# Calculated band gap, surface energy, ionisation energy and electron affinity of films that contain boron

We calculated the band gap, surface energy, ionisation energy and electron affinity of 12 films that contain boron with PBEsol in GPAW. The table collects the results.

```
crystal,crystal structure,film,band gap (eV),surface energy (J/m²),ionisation energy (eV),electron affinity (eV)
BN(110),zinc blende,10.2 Å,2.4,3.162,6.67,4.274
Al2BSbAs2(100),Imm2,3.9 Å,1.5,0.686,5.42,3.874
B3AsP2(11-20),P3m1,8.1 Å,0.4,1.962,5.51,5.083
Al2In2BAs5(010),Cm,7.9 Å,0.8,0.597,5.18,4.337
BC2N(110),P222_1,10.2 Å,0.3,3.403,5.51,5.232
AlInBAs3(100),Imm2,3.8 Å,0.6,0.555,4.50,3.931
NaBF4(001),Cmcm,10.3 Å,7.7,0.123,9.22,1.507
B2PN(11-20),P3m1,5.8 Å,0.8,-0.180,5.31,4.494
BAs(110),zinc blende,15.2 Å,0.2,1.699,5.09,4.900
Al4BSb5(100),Imm2,4.2 Å,1.2,0.543,5.17,3.924
LaB6(111),Pm-3m,4.8 Å,0.2,1.896,4.13,3.946
NaBH4(001),P4_2/nmc,14.5 Å,5.8,0.149,6.71,0.899
```

The ionisation energy is highest for NaBF4(001) (9.22 eV) and lowest for LaB6(111) (4.13 eV). As a tendency, a larger band gap is found together with a higher ionisation energy. BC2N(110) runs against this tendency: its ionisation energy is higher than that of Al4BSb5(100) (5.51 eV vs. 5.17 eV), but its band gap is smaller (0.3 eV vs. 1.2 eV). The same holds for B3AsP2(11-20) and Al2In2BAs5(010): although the ionisation energy of B3AsP2(11-20) (5.51 eV) is higher than that of Al2In2BAs5(010) (5.18 eV), the band gap of B3AsP2(11-20) (0.4 eV) is smaller than that of Al2In2BAs5(010) (0.8 eV). For BN(110) and NaBH4(001), the ionisation energy is almost the same (6.67 eV, 6.71 eV), while the band gap differs clearly (2.4 eV, 5.8 eV).